# Computed distance to the site's neighbours and change in volume per atom for point defects in crystals that contain carbon

The table below lists the distance to the site's neighbours and change in volume per atom of 18 point defects in crystals that contain carbon. All values were calculated with PBE in VASP 6.6.1.

| crystal | crystal structure | defect | mean distance to neighbours (Å) | change in volume (%) |
|---|---|---|---|---|
| Zr2HfCN2 | Imm2 | 25% Cl | 2.619 | 9.1 |
| Re2C | P6_3/mmc | 25% Ag | 2.413 | 5.7 |
| Si3GeC2 | Pm | Sn-doped, cell of 24 atoms | 2.481 | 3.7 |
| Hf2Ti2NbC5 | R3m | 20% B | 2.336 | 2.2 |
| Ti4WC5 | R-3m | 25% Nb | 2.216 | 2.1 |
| Ta3NbSi4C8 | P3m1 | 8.33% Sb | 2.164 | 1.7 |
| MoSiC2 | P6_3mc | 25% Ta | 2.078 | 1.5 |
| Hf4C3N | R-3m | 25% Zr | 2.354 | 1.1 |
| Si4GeC | Cm | B-doped, cell of 36 atoms | 2.059 | 0.7 |
| TaNbCN | P3m1 | 11.1% H | 2.314 | 0.2 |
| HfMoCN | P3m1 | O-doped, cell of 36 atoms | 2.288 | 0.2 |
| GeSn2C | P-4m2 | 12.5% N | 2.336 | 0.2 |
| ZrHfAl4C5 | R3m | Ge-doped, cell of 33 atoms | 1.996 | 0.0 |
| Zr2SnC | P6_3/mmc | N-doped, cell of 32 atoms | 2.306 | −0.6 |
| ZrHf3C4 | R-3m | Nb-doped, cell of 32 atoms | 2.287 | −0.8 |
| SiC | I-4m2 | 3.7% B, +1% biaxial strain in the (001) plane | 1.780 | −0.8 |
| Al6C3N2 | R-3m | 11.1% O | 1.953 | −1.4 |
| AlAuC2N4 | C2/m | 25% B | 1.341 | −2.4 |

The largest distance to the site's neighbours in the table was found for Zr2HfCN2 with 25% Cl (2.619 Å), the smallest for AlAuC2N4 with 25% B (1.341 Å). In most cases, a larger distance to the site's neighbours was accompanied by a larger change in volume per atom. This did not hold for GeSn2C with 12.5% N and Ti4WC5 with 25% Nb. The distance to the site's neighbours of GeSn2C with 12.5% N, 2.336 Å, exceeded that of Ti4WC5 with 25% Nb, 2.216 Å, but the change in volume per atom of GeSn2C with 12.5% N was smaller, at 0.2 % against 2.1 %. Among the crystals in the table, 3 contain aluminium. Their mean distance to the site's neighbours was 1.763 Å, while that of the others was 2.269 Å.